Crystals that contain vanadium: elastic constant C13 and electron–phonon coupling constant

Using the unnamed code and PBEsol, the elastic constant C13 and electron–phonon coupling constant were calculated for 16 crystals that contain vanadium, as listed in the table below.

```
crystal    structure  C13 (GPa)  electron–phonon coupling λ
Ta2VN3           P-6      146.5                        0.14
Ta2NbVC2        P3m1      137.2                        0.17
Ta3VCN3         P3m1      144.1                        0.27
V3Ga2WC2        P3m1      149.5                        0.30
ZrVC2          P-6m2       84.7                        0.30
VB2           P6/mmm      135.2                        0.31
Ta2VCN2         P3m1      138.3                        0.31
TiTaV2Ge2       P4mm      108.9                        0.32
TiVMoC2          R3m      156.2                        0.33
Ti2VC3         P-3m1      160.1                        0.47
TiV2N         P4/nmm      148.8                        0.47
Ti3VC4        I4/mmm      128.4                        0.47
TaVC2            R3m      163.4                        0.56
NbVBC            R3m      185.1                        0.73
TaVC2           R-3m      189.1                        0.77
TaVWC2           R3m      230.6                        0.93
```

As a rule, the elastic constant C13 and the electron–phonon coupling constant go up together here, though not in every case. V3Ga2WC2 and Ti3VC4 go against this: V3Ga2WC2 has an elastic constant C13 of 149.5 GPa and Ti3VC4 one of 128.4 GPa, but the electron–phonon coupling constant is 0.30 for V3Ga2WC2 and 0.47 for Ti3VC4, so that of V3Ga2WC2 is smaller. With an elastic constant C13 of 146.5 GPa, Ta2VN3 is very close to TiV2N at 148.8 GPa. In electron–phonon coupling constant, however, the two are well apart, at 0.14 and 0.47.